The table lists the ionisation energy and band gap of 7 films that contain scandium, calculated with PBEsol in Quantum ESPRESSO.

\begin{tabular}{lrrrr}
\hline
crystal & crystal structure & film & ionisation energy (eV) & band gap (eV) \\
\hline
Sc2InN3(100) & C2/m & 20.4 Å & 4.1 & 0.7 \\
ScAlN2(110) & P4/mmm & 6.4 Å & 3.6 & 1.3 \\
ScAlTeC(11-20) & R3m & 3.8 Å & 5.1 & 1.4 \\
ScAlSi2O7(001) & – & 9 Å, Sc at the surface & 3.3 & 2.3 \\
YScO3(100) & C2/m & 17.5 Å & 6.0 & 3.7 \\
ScAlO3(11-20) & R3m & 11.2 Å & 6.4 & 3.9 \\
ScTaO4(001) & C2/m & 6.5 Å & 6.7 & 3.9 \\
\hline
\end{tabular}

Where the band gap is larger, the ionisation energy tends to be higher as well. ScAlSi2O7(001) breaks this tendency: its band gap is larger than that of Sc2InN3(100) (2.3 eV against 0.7 eV), yet its ionisation energy is lower (3.3 eV against 4.1 eV). For the 4 crystals that contain oxygen, the mean band gap is 3.5 eV. For the rest it is 1.1 eV.